The lattice parameter a and Fermi velocity of 17 crystals of space group P4mm that contain rhodium are listed below. They were computed with the unnamed code, using r2SCAN. The column with the mean atomic mass is not a computed result. It is derived from the formula.

```
crystal   a (Å)  mean atomic mass (u)  mean Fermi velocity (×10⁵ m/s)
PtRhIr2   2.723                   171                           5.082
PtRhRu2   2.695                   125                           5.011
TaCuRhRu  3.154                   112                           4.118
TiTaRhRu  2.978                   108                           3.850
NbAlRhW   3.192                   102                           3.102
TiCuRhW   3.134                   100                           2.844
TaAlCoRh  2.839                    92                           4.552
HfAlCoRh  3.128                    92                           3.749
NbGaRhRu  3.018                    92                           4.031
NbCuRhRu  3.163                    90                           4.434
TiTaAlRh  2.857                    90                           3.041
CuRhMo2   3.183                    90                           2.373
AlRhRuMo  2.864                    82                           4.992
NbAlRhMo  3.179                    80                           2.882
NbAlCuRh  2.886                    72                           4.212
NbAlCoRh  2.834                    70                           4.659
TiAlCoRh  3.014                    59                           2.858
```

At the top of the range in lattice parameter a stands NbAlRhW, with 3.192 Å. At the bottom stands PtRhRu2, with 2.695 Å. The table shows an inverse link. A larger lattice parameter a mostly comes with a lower Fermi velocity. NbCuRhRu and TiTaAlRh go against this tendency. The lattice parameter a of NbCuRhRu is larger, 3.163 Å against 2.857 Å. Yet its Fermi velocity is higher, 4.434 ×10⁵ m/s against 3.041 ×10⁵ m/s. The mean lattice parameter a is 3.104 Å for the 5 crystals that contain copper. It is 2.943 Å for the remaining crystals.

A calculated crystal is not necessarily one that can be made. These calculations do not decide this. Some of the crystals here are known only on paper.